Below are 15 crystals of space group P4/mmm. For each, net spin moment per atom, formation energy and mean nearest-neighbour distance were computed with PBEsol in VASP.

| crystal | net moment per atom (μB) | formation energy (eV/atom) | mean nearest-neighbour distance (Å) |
|---|---|---|---|
| Fe5Ni2Pt3 | 1.60 | -0.109 | 2.557 |
| MnNi6Sn | 0.57 | -0.143 | 2.488 |
| Sr2ZrVO6 | 0.09 | -3.070 | 2.107 |
| MnGa2Co | 0.56 | -0.241 | 2.487 |
| NiPt6Si | 0.00 | -0.203 | 2.707 |
| K2CuCl4 | 0.14 | -1.385 | 2.529 |
| MnNi6Pt | 0.82 | -0.057 | 2.486 |
| AlCo5Si4 | 0.19 | -0.583 | 2.362 |
| Mn6GaInN2 | 0.70 | -0.346 | 2.040 |
| Mn3GaCo4 | 1.50 | -0.117 | 2.422 |
| VAlCo2 | 0.49 | -0.387 | 2.452 |
| La2TiCoO6 | 0.05 | -2.930 | 2.050 |
| Ti4NiRh5 | 0.02 | -0.650 | 2.595 |
| CrFe | 0.90 | 0.034 | 2.420 |
| FeNi5Pt2 | 0.83 | -0.111 | 2.548 |

At the top for formation energy stands CrFe, with 0.034 eV/atom. At the bottom stands Sr2ZrVO6, with -3.070 eV/atom. Crystals with a larger net spin moment per atom tend to have a higher formation energy.

Exceptions exist. Take K2CuCl4: its net spin moment per atom, 0.14 μB, is larger than that of NiPt6Si, 0.00 μB. Yet its formation energy, -1.385 eV/atom, is lower than that of NiPt6Si, -0.203 eV/atom. Compare also Mn3GaCo4 and MnNi6Pt. Mn3GaCo4 has the larger net spin moment per atom: 1.50 μB, while MnNi6Pt has 0.82 μB. Its formation energy is nevertheless lower: -0.117 eV/atom, while MnNi6Pt has -0.057 eV/atom.